Calculated values of the mean nearest-neighbour distance and minimum optical phonon frequency for 10 crystals of the Cu3Au type are collected in the table. The calculations used AM05 in SIESTA 5.4.2.

| crystal | mean nearest-neighbour distance (Å) | min. optical phonon at Γ (cm⁻¹) |
|---|---|---|
| Fe3Ni | 2.454 | 226 |
| Ni3Ge | 2.494 | 176 |
| Cu3Ag | 2.618 | 151 |
| ZnAl3 | 2.791 | 155 |
| Zr3Ag | 3.078 | 119 |
| YSn3 | 3.290 | 75 |
| NaSn3 | 3.327 | 50 |
| LaIn3 | 3.338 | 72 |
| LaBi3 | 3.524 | 74 |
| BaPb3 | 3.591 | -33 |

- In most cases, a crystal with a higher minimum optical phonon frequency has a smaller mean nearest-neighbour distance.
- Against this tendency, LaBi3 has a higher minimum optical phonon frequency than NaSn3 (74 cm⁻¹ against 50 cm⁻¹) and still a larger mean nearest-neighbour distance (3.524 Å against 3.327 Å).
- BaPb3 has the largest mean nearest-neighbour distance in the table, 3.591 Å, and Fe3Ni the smallest, 2.454 Å.

When reading the phonon frequencies below, treat any negative value as an imaginary frequency. Such a frequency shows that the structure is not stable in this form.